Computed maximum shift of a host atom, defect formation energy, gap between filled and empty levels and outward shift of the neighbours of point defects in crystals that contain arsenic

This table lists maximum shift of a host atom, defect formation energy, gap between filled and empty levels and outward shift of the neighbours for 7 point defects in crystals that contain arsenic. All values were calculated with r2SCAN in the unnamed plane-wave code.

\begin{tabular}{lrrrrrr}
\hline
crystal & crystal structure & defect & max. shift of a host atom (Å) & defect formation energy (eV) & gap between filled and empty levels (eV) & mean outward shift of neighbours (Å) \\
\hline
Ga3AlAs4 & P-43m & Ga-on-Al antisite, cell of 64 atoms & 0.00 & 0.3 & 1.26 & 0.0 \\
Ga3AsP2 & P3m1 & As-on-P antisite (site 1 of 2), cell of 24 atoms & 0.07 & 0.1 & 1.62 & 0.1 \\
In4SbAsP2 & Pmm2 & P-on-In antisite (next to 1 As, 2 P and 1 Sb), cell of 32 atoms & 0.22 & 2.5 & 0.40 & -0.1 \\
Sr3As2O8 & R-3m & O vacancy (3-fold site), cell of 51 atoms & 0.29 & 3.1 & 4.02 & -0.2 \\
In6As5P & Cm & In vacancy (site 3 of 6), cell of 35 atoms & 0.33 & 3.9 & 0.00 & -0.3 \\
AlGa5As3P3 & Pm & P vacancy (site 1 of 3), cell of 23 atoms & 0.51 & 3.5 & 0.00 & -0.1 \\
In4SbAs3 & Cm & In vacancy (site 5 of 6), cell of 31 atoms & 0.66 & 3.0 & 0.00 & -0.4 \\
\hline
\end{tabular}

The mean gap between filled and empty levels is 0.13 eV for the 3 crystals that contain indium. For the remaining crystals it is 1.72 eV. A larger maximum shift of a host atom tends to go with a smaller gap between filled and empty levels. Compare the O vacancy in Sr3As2O8 with the Ga-on-Al antisite in Ga3AlAs4. The maximum shift of a host atom of the O vacancy in Sr3As2O8, 0.29 Å, is larger than the 0.00 Å of the Ga-on-Al antisite in Ga3AlAs4. The gap between filled and empty levels of the O vacancy in Sr3As2O8, 4.02 eV, is larger than the 1.26 eV of the Ga-on-Al antisite in Ga3AlAs4. This goes against the tendency. The defects carry no charge. Atoms added or removed are taken from or given to the pure elements.